Data on point defects in crystals that contain bismuth: maximum atomic spin moment and gap between filled and empty levels

The table lists the maximum atomic spin moment and gap between filled and empty levels of 19 point defects in crystals that contain bismuth, calculated with r2SCAN+D3(BJ) in VASP 6.6.1.

```
crystal	crystal structure	defect	max. spin moment of an atom (μB)	gap between filled and empty levels (eV)
Bi2Te3	R-3m	Mn-doped, cell of 35 atoms	4.190	0.00
BiSb3Te5Se	R3m	Ti-doped, cell of 30 atoms	0.944	0.00
BiSbTeSe2	R3m	14.3% Ti	0.828	0.00
CuBiSCl2	Cmcm	25% Zr	0.631	0.20
Bi2SeO5	Aem2	Bi vacancy (site 2 of 3), cell of 31 atoms	0.584	1.04
BiSBr	Pnma	Se-doped, cell of 24 atoms	0.488	0.66
BiSeI	Pnma	Te-doped, cell of 24 atoms	0.434	0.52
BiTeI	P3m1	Bi vacancy, cell of 26 atoms	0.410	0.00
BiS2	C2/m	I-doped, cell of 36 atoms	0.378	0.76
BiSCl	Pnma	12.5% P	0.328	0.69
InBi3Se6	Cm	Si-doped, cell of 30 atoms	0.220	0.33
Bi2BrClO2	P4mm	Pb-doped, cell of 24 atoms	0.211	0.13
Hg3Bi2S2Cl8	C2/m	16.7% Pb	0.192	0.28
BiSI	Pnma	Bi-on-S antisite, cell of 24 atoms	0.179	0.20
BiBr3	C2/m	Pb-doped, cell of 32 atoms	0.170	0.22
Bi2S3	R-3m	4.76% Sb	0.156	0.00
BiI	C2/m	I vacancy (site 1 of 2), cell of 23 atoms	0.152	0.27
NaBiAsBr	R3m	Br vacancy, cell of 27 atoms	0.076	0.00
BiClO	P4/nmm	Cl vacancy, cell of 23 atoms	0.063	0.00
```

Within this table, the gap between filled and empty levels does not follow the maximum atomic spin moment in any clear way. The 4 crystals that contain tellurium have a mean maximum atomic spin moment of 1.593 μB, the others one of 0.284 μB. The maximum atomic spin moment is largest for Mn-doped Bi2Te3 (4.190 μB) and smallest for the Cl vacancy in BiClO (0.063 μB).